Calculated elastic constant C13, maximum zone-centre phonon frequency without LO shift and elastic constant C11 of crystals of space group P3m1

Calculations with MACE-MPA-0 in MACE have now been completed for 12 crystals of space group P3m1, and the table presents the resulting elastic constant C13, maximum zone-centre phonon frequency without LO shift and elastic constant C11.

<table>
<tr><th>crystal</th><th>C13 (GPa)</th><th>max. phonon at Γ, no LO shift (cm⁻¹)</th><th>C11 (GPa)</th></tr>
<tr><td>BeCd3Se2S2</td><td>37.10</td><td>509.0</td><td>74.18</td></tr>
<tr><td>Ta2Si3C5</td><td>129.80</td><td>782.3</td><td>318.06</td></tr>
<tr><td>In3As2P</td><td>35.80</td><td>300.1</td><td>95.05</td></tr>
<tr><td>CdGeCO</td><td>84.09</td><td>744.3</td><td>73.79</td></tr>
<tr><td>CdSiSeC</td><td>42.80</td><td>709.8</td><td>46.23</td></tr>
<tr><td>ScAl2InN4</td><td>101.89</td><td>743.3</td><td>248.34</td></tr>
<tr><td>Al2Co2Cu</td><td>60.70</td><td>372.1</td><td>195.68</td></tr>
<tr><td>Mg2Zn3CdTe6</td><td>23.82</td><td>263.9</td><td>62.20</td></tr>
<tr><td>TiWN</td><td>136.50</td><td>370.2</td><td>300.85</td></tr>
<tr><td>Fe2NiCu</td><td>79.21</td><td>239.6</td><td>211.96</td></tr>
<tr><td>SrZnAl2As</td><td>29.74</td><td>267.1</td><td>59.70</td></tr>
<tr><td>LaSc3O6</td><td>94.64</td><td>637.2</td><td>202.94</td></tr>
</table>

- Among all entries, the elastic constant C13 is highest for TiWN, with 136.50 GPa, and lowest for Mg2Zn3CdTe6, with 23.82 GPa.
- In general, the higher the elastic constant C11, the higher the elastic constant C13, with some exceptions.
- In3As2P and CdGeCO form an exception: the higher elastic constant C11 belongs to In3As2P (95.05 GPa, compared with 73.79 GPa), whereas its elastic constant C13 (35.80 GPa) is lower than that of CdGeCO (84.09 GPa).
- BeCd3Se2S2 and CdGeCO have nearly the same elastic constant C11 (74.18 GPa and 73.79 GPa) but clearly different values of elastic constant C13 (37.10 GPa and 84.09 GPa).
- A distinction can be drawn between the 4 crystals that contain cadmium, with a mean elastic constant C13 of 46.95 GPa, and the rest, with 83.53 GPa.